## Change in volume per atom, density of states near the Fermi level and distance to the site's neighbours of point defects in crystals that contain niobium, calculated values

The table lists 9 point defects in crystals that contain niobium. For each, the change in volume per atom, density of states near the Fermi level and distance to the site's neighbours come from GFN1-xTB calculations run in tblite.

```
crystal   crystal structure                      defect  change in volume (%)  DOS within 0.4 eV of the Fermi level (states/eV per atom)  mean distance to neighbours (Å)
TiNbS4                 Cmmm  Cl-doped, cell of 24 atoms                   1.2                                                      0.859                            2.701
Nb3S4                P6_3/m  Se-doped, cell of 28 atoms                   0.8                                                      0.754                            2.648
NbMo3Se8               Pmm2  Cl-doped, cell of 24 atoms                  −0.9                                                      0.403                            2.623
NbMoS4                P-6m2  Cl-doped, cell of 24 atoms                   1.2                                                      0.402                            2.575
NbMo3S8                Pmm2  Sb-doped, cell of 24 atoms                  −2.3                                                      0.380                            2.774
NbW3S8                 Pmm2  As-doped, cell of 24 atoms                  −2.4                                                      0.376                            2.530
NbW2MoS8              P-6m2   P-doped, cell of 36 atoms                  −1.5                                                      0.363                            2.526
NbSi3C4                P3m1  Ga-doped, cell of 32 atoms                  −0.3                                                      0.310                            2.090
NbWMo2S8               Pmm2  Se-doped, cell of 24 atoms                   0.5                                                      0.287                            2.538
```

The density of states near the Fermi level ranges from 0.287 states/eV per atom for Se-doped NbWMo2S8 to 0.859 states/eV per atom for Cl-doped TiNbS4. On the whole, the density of states near the Fermi level is higher where the distance to the site's neighbours is larger. Sb-doped NbMo3S8 and Se-doped Nb3S4 go against this. The distance to the site's neighbours of Sb-doped NbMo3S8 is larger (2.774 Å against 2.648 Å), but its density of states near the Fermi level is lower (0.380 states/eV per atom against 0.754 states/eV per atom). Of the crystals, 5 contain molybdenum. Their mean density of states near the Fermi level is 0.367 states/eV per atom, that of the others 0.575 states/eV per atom.